## Computed volume per atom, density and formation energy of selected crystals that contain lead

This table collects calculated volume per atom, density and formation energy for 10 crystals that contain lead. The calculations were carried out in the unnamed plane-wave code with PBEsol. The column for mean atomic mass follows from the formula alone and did not need any calculation.

```
crystal              structure  mean atomic mass (u)  volume per atom (Å³)  density (g/cm³)  formation energy (eV/atom)
Pb6Te3SeS2                Pmmm                147.42                 30.07             8.14                     -0.4253
Ge5Pb3                     R3m                123.09                 27.85             7.34                      0.2026
Ga8Pb3                    Immm                107.22                 21.91             8.13                      0.0403
Si7Pb5                    P3m1                102.72                 27.28             6.25                      0.4204
Pb2SeS3                   Fmm2                 98.26                 23.75             6.87                     -0.3341
In2Pb3O6                I4/mmm                 86.11                 15.86             9.02                     -1.1458
Si2Ge3SnPbC                 Pm                 76.50                 22.03             5.77                      0.3823
SnPbO3        cubic perovskite                 74.78                 13.51             9.19                     -1.4195
Si2SnPbAs2P2                Cm                 74.23                 19.46             6.33                      0.0042
TiPbN2                    Ima2                 70.77                 15.65             7.51                     -0.6575
```

The formation energy ranges from -1.4195 eV/atom for SnPbO3 up to 0.4204 eV/atom for Si7Pb5. In most cases a higher formation energy goes with a lower density. One exception concerns Ge5Pb3 and Si2SnPbAs2P2. The formation energy is higher for Ge5Pb3 (0.2026 eV/atom) than for Si2SnPbAs2P2 (0.0042 eV/atom), while the density of Ge5Pb3, at 7.34 g/cm³, is higher than that of Si2SnPbAs2P2, at 6.33 g/cm³. For the 3 crystals that contain silicon, the average formation energy comes to 0.2690 eV/atom, against -0.5342 eV/atom for the remaining crystals.